The table below lists electron affinity and ionisation energy for 7 films with (110) faces, calculated with SCAN in GPAW 26.7.0. Before these calculations, all crystal structures were relaxed with PBE.

```
crystal      crystal structure              film  electron affinity (eV)  ionisation energy (eV)
BP(110)            zinc blende             8.0 Å                     5.1                   5.944
InP(110)           zinc blende            10.5 Å                     4.1                   5.421
GaAs(110)          zinc blende            10.2 Å                     4.1                   5.150
CdS(110)           zinc blende             6.3 Å                     4.1                   6.150
NbP(110)                I4_1md             8.3 Å                     3.9                   3.974
Si(110)                diamond  13.6 Å, H-capped                     3.7                   4.885
ScAlN2(110)             P4/mmm             4.3 Å                     2.3                   3.699
```

- Ionisation energy tends to follow electron affinity: the entries with a larger electron affinity mostly show a higher ionisation energy.
- BP(110) and CdS(110) do not fit the tendency. The electron affinity of BP(110) is larger (5.1 eV against 4.1 eV), while its ionisation energy is lower (5.944 eV against 6.150 eV).
- Electron affinity ranges from 2.3 eV for ScAlN2(110) to 5.1 eV for BP(110).
- 3 of the crystals contain phosphorus. Their mean electron affinity is 4.4 eV, compared with 3.5 eV for the rest.